# A comparison of maximum atomic spin moment, density and volume per atom among crystals of two elements

This screening covered 8 crystals of two elements. Their maximum atomic spin moment, density and volume per atom were computed with rVV10 in VASP and are collected in the table. The mean atomic mass column needs no calculation, since it is fixed by the formula of each crystal.

| crystal | structure | max. spin moment of an atom (μB) | density (g/cm³) | mean atomic mass (u) | volume per atom (Å³) |
|---|---|---|---|---|---|
| CrI3 | R-3 | 2.98 | 5.2 | 108.2 | 34.4 |
| FePt | WC type | 2.86 | 14.4 | 125.5 | 14.5 |
| VCl2 | CdI2 type | 2.62 | 3.1 | 40.6 | 21.6 |
| CoCl2 | R-3m | 2.51 | 3.5 | 43.3 | 20.7 |
| VCl3 | R-3 | 1.79 | 2.9 | 39.3 | 22.3 |
| CoNi | R-3m | 1.68 | 8.9 | 58.8 | 11.0 |
| CrB2 | P6/mmm | 1.36 | 5.3 | 24.5 | 7.7 |
| Mn3Pt | Cu3Au type | 0.72 | 12.1 | 90.0 | 12.3 |

CrI3 has the largest volume per atom in the set, at 34.4 Å³, while the smallest volume per atom belongs to CrB2, at 7.7 Å³. Crystals with a larger maximum atomic spin moment tend to have a larger volume per atom as well, though not without exceptions. The rule does not hold for every pair. Although FePt has the larger maximum atomic spin moment (2.86 μB, compared with 1.79 μB for VCl3), its volume per atom of 14.5 Å³ is smaller than the 22.3 Å³ of VCl3.